Results for crystals of space group P4mm: maximum atomic spin moment, degree of spin polarisation near the Fermi level and mean nearest-neighbour distance

The following 15 crystals of space group P4mm were calculated with PBE in VASP, and the table gives their maximum atomic spin moment, degree of spin polarisation near the Fermi level and mean nearest-neighbour distance.

| crystal | max. spin moment of an atom (μB) | degree of spin polarisation (%) | mean nearest-neighbour distance (Å) |
|---|---|---|---|
| SrV2C2 | 0.190 | 3.8 | 2.119 |
| ZnCoNiSn | 0.728 | 6.4 | 2.604 |
| AlCoRuSn | 0.514 | 8.8 | 2.625 |
| MnPdPt2 | 3.814 | 10.6 | 2.718 |
| AlCoRuGe | 0.462 | 11.0 | 2.538 |
| BaTiAl4Au4 | 0.744 | 11.2 | 2.685 |
| V2SeI2O | 1.507 | 14.7 | 2.554 |
| Mn3Zn2Cr3C2 | 2.461 | 23.4 | 2.094 |
| La2AlCo2As | 0.560 | 24.6 | 2.630 |
| Mn2Fe3Ni4Pt | 3.432 | 47.6 | 2.535 |
| AlCdCoRu | 0.886 | 47.7 | 2.579 |
| MnFe4Ni3Pd2 | 3.514 | 54.5 | 2.559 |
| Mn2FeCo | 2.588 | 55.8 | 2.441 |
| CoCu2Ag3 | 1.657 | 58.1 | 2.632 |
| KTi2TaO6 | 1.140 | 69.3 | 1.995 |

In these data the degree of spin polarisation near the Fermi level is not a useful indicator of the mean nearest-neighbour distance.